# Density and effective hole mass in a set of crystals that contain sodium

The values in the following table are density and effective hole mass for 10 crystals that contain sodium, all computed with PBEsol in VASP. The calculations do not establish that each of these crystals can be made. Some of them are, for now, only on paper.

```
crystal      structure  density (g/cm³)  hole mass (mₑ)
Na2BeSnS4          I-4            2.838            0.63
NaSn2BiO6           R3            7.213            1.70
NaInTeS     I2_12_12_1            4.045            0.44
NaFeAs2O6           R3            4.370            5.82
NaIn2AgSe4          Pc            4.894            0.18
Na2Te3            Cmce            4.689            0.42
Na2MoSnO6          R-3            5.056            3.08
Na3LiCr2O8        Amm2            2.770            3.12
CsNaS           P4/nmm            3.551            1.24
Na2BeSnSe4       I-42m            3.896            0.94
```

In this table I see no clear relation between density and effective hole mass. Taking the 4 crystals that contain oxygen separately, their mean effective hole mass comes to 3.43 mₑ, while the others average 0.64 mₑ.